This table gives the Fermi velocity, volume per atom and density of states near the Fermi level of 9 crystals that contain platinum. The values come from SCAN calculations run in VASP. Unlike the other columns, the mean atomic mass is fixed by the formula.

```
crystal	mean atomic mass (u)	mean Fermi velocity (×10⁵ m/s)	volume per atom (Å³)	DOS within 0.2 eV of the Fermi level (states/eV per atom)
PtSi (I-4m2)	111.6	8.17	15.1	0.416
FePt3 (Cu3Au type)	160.3	4.17	14.2	0.807
NiPt (CsCl type)	126.9	3.52	12.6	1.438
In2Pt (antifluorite)	141.6	11.79	21.3	0.359
PtRh (P4/nmm)	149.0	3.84	14.2	1.473
Al2Pt (antifluorite)	83.0	10.36	16.8	0.372
VPt3 (Cu3Au type)	159.0	3.50	14.3	0.812
LiCd2Pt (Heusler)	106.7	10.78	16.8	0.303
PtRhSi (half-Heusler)	108.7	10.14	14.4	0.292
```

The Fermi velocity and the volume per atom tend to rise together. Where the Fermi velocity is higher, the volume per atom is mostly larger too. FePt3 and VPt3 go against this tendency. FePt3 has the higher Fermi velocity of the two (4.17 ×10⁵ m/s against 3.50 ×10⁵ m/s). Yet its volume per atom is smaller (14.2 Å³ against 14.3 Å³).